This table collects calculated mean nearest-neighbour distance and density for 9 crystals of two elements, obtained with r2SCAN+D3(BJ)-ATM+SOC as implemented in the unnamed code. From the formula alone follows the mean atomic mass, so this column is not a calculated result.

<table>
<tr><th>crystal</th><th>structure</th><th>mean nearest-neighbour distance (Å)</th><th>mean atomic mass (u)</th><th>density (g/cm³)</th></tr>
<tr><td>Au5Sn</td><td>R32</td><td>2.91</td><td>184</td><td>16.938</td></tr>
<tr><td>Bi2Te3</td><td>R-3m</td><td>3.12</td><td>160</td><td>7.606</td></tr>
<tr><td>MoSe2</td><td>P6_3/mmc</td><td>2.53</td><td>85</td><td>6.770</td></tr>
<tr><td>ZnO</td><td>zinc blende</td><td>1.97</td><td>41</td><td>5.767</td></tr>
<tr><td>GaSb</td><td>zinc blende</td><td>2.64</td><td>96</td><td>5.588</td></tr>
<tr><td>InSb</td><td>zinc blende</td><td>2.83</td><td>118</td><td>5.649</td></tr>
<tr><td>TaN</td><td>WC type</td><td>2.22</td><td>97</td><td>15.126</td></tr>
<tr><td>ZrTa</td><td>Cmmm</td><td>2.93</td><td>136</td><td>11.359</td></tr>
<tr><td>AgAu5</td><td>R32</td><td>2.87</td><td>182</td><td>17.584</td></tr>
</table>

Among these crystals, the largest mean nearest-neighbour distance belongs to Bi2Te3, at 3.12 Å, and the smallest to ZnO, at 1.97 Å. Where the mean nearest-neighbour distance is larger, the mean atomic mass is in most cases higher too. One case against the tendency: Bi2Te3, with a larger mean nearest-neighbour distance than Au5Sn (3.12 Å against 2.91 Å), has a mean atomic mass of 160 u, which is lower than the 184 u of Au5Sn.